Table: minimum direct gaps, crystals that contain sulfur

Table of minimum direct gaps, calculated with PBE+D3(BJ) in CP2K 2026.2, covering 17 crystals that contain sulfur. These calculations use geometries relaxed earlier with PBE. Unlike the other columns, the mean atomic mass follows from the formula alone.

| crystal | minimum direct gap (eV) | mean atomic mass (u) |
|---|---|---|
| Ga2In2SeS3 (Pm) | 1.636 | 68.0 |
| Ba2S3 (I4_1md) | 1.577 | 74.2 |
| Na2LiGa3Se3S3 (P31m) | 1.251 | 49.6 |
| ZnHgS2 (R3m) | 0.323 | 82.5 |
| CsGaS2 (C2/c) | 2.982 | 66.7 |
| AlInS3 (R-3c) | 0.980 | 47.6 |
| K2CdAu4S4 (Ibam) | 2.108 | 100.6 |
| Zn5TeSe2S2 (I-4m2) | 0.978 | 67.7 |
| Cu3TeS3Cl (R3m) | 0.906 | 56.2 |
| Zn3SeS2 (P3m1) | 1.310 | 56.5 |
| Ga2CS (R3m) | 0.967 | 45.9 |
| LaCuSO (P4/nmm) | 1.768 | 62.6 |
| ZnCd2S3 (P3m1) | 1.161 | 64.4 |
| Cs2Zn3SN2 (P6/mmm) | 0.262 | 65.3 |
| KSbS2 (C2/c) | 1.719 | 56.2 |
| Zn8Te3SeS4 (P3m1) | 0.437 | 69.6 |
| Mg3SeS2 (P3m1) | 2.460 | 36.0 |

Range of minimum direct gap: from 0.262 eV for Cs2Zn3SN2 up to 2.982 eV for CsGaS2. Between the minimum direct gap and the mean atomic mass there is no clear connection in this set. For the 6 entries that contain zinc, the mean minimum direct gap comes to 0.745 eV, against 1.669 eV for the others.